**Results for crystals of space group P4mm: minimum optical phonon frequency and lattice parameter a**

The following table holds the minimum optical phonon frequency and lattice parameter a of 11 crystals of space group P4mm. All values come from calculations with PET-MAD-S 1.6+D3(BJ) in UPET.

```
crystal     min. optical phonon at Γ (cm⁻¹)  a (Å)
SrCa2SnF8                            -113.1  4.350
Sr2SnPbF8                             -34.0  4.336
CsNa2CuS2                             -56.9  4.872
Ba2SnPbCl8                            -25.4  5.408
Ca2H2BrCl                             107.9  3.793
Ba2SnPbF8                              40.4  4.405
Ca2SnPbF8                             -82.3  4.265
CsNa2CuSe2                            -52.7  5.010
Ca2CdSnCl8                           -101.9  4.966
Ba2SnPbH8                            -773.4  4.219
CsNa2CuTe2                            -53.2  5.257
```

The lattice parameter a is largest for Ba2SnPbCl8, at 5.408 Å, and smallest for Ca2H2BrCl, at 3.793 Å. We find no clear connection between the lattice parameter a and the minimum optical phonon frequency here. The mean lattice parameter a is 5.046 Å among the 3 crystals that contain sodium and 4.468 Å among the others. A negative value in the frequency column marks an imaginary mode. Where such a mode appears, the structure does not remain stable in this form.